The elastic constant C12 and Young's modulus below were calculated for 10 crystals that contain cobalt with PET-OMat-S, using UPET.

```
crystal     structure  C12 (GPa)  Young's modulus (GPa)
CoAg2SiTe4        I-4       38.6                     36
Co3Pb2           R-3m       65.7                     69
Co3Au3O8          R32       85.4                     74
Y2CoAgBi2         R3m       53.0                     88
Co3PtSnS2        R-3m       52.2                    125
MnFe6Co        P4/mmm      124.7                    217
MnCo2Ni2         R-3m       75.1                    236
FeCo4Pt3       I4/mmm       45.7                    237
CoPt           P4/mmm       36.7                    245
CoRu           P4/mmm       85.3                    339
```

There is no clear link between elastic constant C12 and Young's modulus here. Compare Co3Au3O8 and CoRu: nearly equal elastic constant C12 (85.4 GPa, 85.3 GPa), clearly different Young's modulus (74 GPa, 339 GPa).